### Results for films that contain nitrogen: surface energy and mean nearest-neighbour distance

Calculations with MACE-MPA-0, carried out in MACE, gave the surface energy and mean nearest-neighbour distance of 9 films that contain nitrogen shown in the table.

```
crystal         crystal structure    film  surface energy (J/m²)  mean nearest-neighbour distance (Å)
Zr2TiN3(10-10)              P-3m1   8.2 Å                  2.432                                 2.11
NbAlN2(11-20)               P-3m1   4.3 Å                  2.188                                 1.99
GaInSbN(11-20)               P3m1   5.8 Å                  0.346                                 2.16
HfN(110)                rock salt   6.4 Å                  2.410                                 2.16
YAl2N3(110)                Cmc2_1  15.0 Å                  1.433                                 1.94
WMo3N4(11-20)               P-6m2   7.1 Å                  2.073                                 2.07
NbMoN2(11-20)            P6_3/mmc   7.2 Å                  2.245                                 2.10
Sr2N(11-20)                  R-3m   9.5 Å                  0.591                                 2.43
Ga2InN3(010)                 Imm2   5.0 Å                  1.461                                 1.92
```

The largest mean nearest-neighbour distance in the set belonged to Sr2N(11-20), at 2.43 Å, while Ga2InN3(010) had the smallest mean nearest-neighbour distance, at 1.92 Å. Within this table, the mean nearest-neighbour distance could not be predicted from the surface energy.